Computed product of resistivity and mean free path, lattice parameter a and c-axis Drude plasma energy of selected crystals of space group P6_3mc

The table lists the product of resistivity and mean free path, lattice parameter a and c-axis Drude plasma energy of 10 crystals of space group P6_3mc, calculated with PBEsol in the unnamed plane-wave code.

```
crystal	resistivity × mean free path (×10⁻¹⁶ Ω m²)	a (Å)	c-axis Drude plasma energy (eV)
LuAuSn	65.147	4.5974	1.39
LuCdGe	17.370	4.6522	4.61
HfNiGe	41.692	4.0573	1.54
YAgSn	64.264	4.6658	1.37
MgAuSn	13.525	4.4320	5.44
TaNiGe	21.970	4.0763	4.22
LuPdGe	11.451	4.3330	5.33
NbNiGe	21.554	4.0729	3.81
ZrNiGe	44.527	4.0717	1.48
LiZnGe	11.029	4.2402	9.17
```

The c-axis Drude plasma energy of LiZnGe, 9.17 eV, is the maximum of the set. The minimum, 1.37 eV, belongs to YAgSn. The data show a general trend of product of resistivity and mean free path falling with increasing c-axis Drude plasma energy. LuAuSn deviates from this trend: its c-axis Drude plasma energy (1.39 eV) exceeds that of YAgSn (1.37 eV), yet its product of resistivity and mean free path (65.147 ×10⁻¹⁶ Ω m²) is larger than that of YAgSn (64.264 ×10⁻¹⁶ Ω m²).